# Calculated minimum direct gaps of crystals that contain yttrium

For 17 crystals that contain yttrium, the minimum direct gaps were calculated with Quantum ESPRESSO at the PBEsol level and are given in the table. Values of the mean atomic mass follow from the composition and were not obtained from the calculations.

| crystal | structure | minimum direct gap (eV) | mean atomic mass (u) |
|---|---|---|---|
| Y2O3 | C2/m | 4.20 | 45.2 |
| La3YO6 | Pm | 3.93 | 60.2 |
| Y3Al4GaO12 | R3 | 3.69 | 31.8 |
| LaYGa2O6 | I-42m | 3.64 | 46.3 |
| Y5ScTa2O14 | C2/m | 3.49 | 48.9 |
| LaYGa2O6 | Fm-3m | 2.97 | 46.3 |
| Y2C3N6 | C2/m | 2.56 | 27.1 |
| YAlInN3 | C2/m | 1.84 | 45.5 |
| YSc4InN6 | C2/m | 1.44 | 39.0 |
| Y2Sc2Al3N7 | Cm | 1.42 | 31.9 |
| Y3AlN4 | R-3m | 1.08 | 43.7 |
| YAlSe3 | Imma | 0.58 | 70.6 |
| YAlN2 | P4/mmm | 0.48 | 36.0 |
| YScGa2N4 | P4mm | 0.42 | 41.2 |
| YScAlN3 | C2/m | 0.41 | 33.8 |
| Y2Sc3AlN6 | Cm | 0.41 | 35.3 |
| Y6ScGaN8 | P2/m | 0.24 | 47.5 |

The largest minimum direct gap in the table is that of Y2O3, 4.20 eV, and the smallest is that of Y6ScGaN8, 0.24 eV. A clear trend of the minimum direct gap with the mean atomic mass is not found for these crystals.